Here we look at 6 crystals of space group Fm-3m that contain fluorine. For each of them the table gives the lattice parameter a, density and band gap, calculated with vdW-DF2 in SIESTA 5.4.2.

```
crystal    a (Å)  density (g/cm³)  band gap (eV)
LiInTl2F6   8.66            6.602           3.95
RbKCd2F6    9.04            4.168           3.10
RbKZn2F6    8.41            4.117           3.99
Cs2SiF6     8.95            3.776           7.00
RbKMg2F6    8.26            3.383           6.73
RbKCa2F6    9.04            2.868           6.04
```

The density and the band gap tend to move in opposite directions: where the density is higher, the band gap is mostly smaller. An exception is Cs2SiF6. Its density (3.776 g/cm³) is higher than that of RbKCa2F6 (2.868 g/cm³), while its band gap (7.00 eV) is larger than that of RbKCa2F6 (6.04 eV). The band gap ranges from 3.10 eV for RbKCd2F6 to 7.00 eV for Cs2SiF6.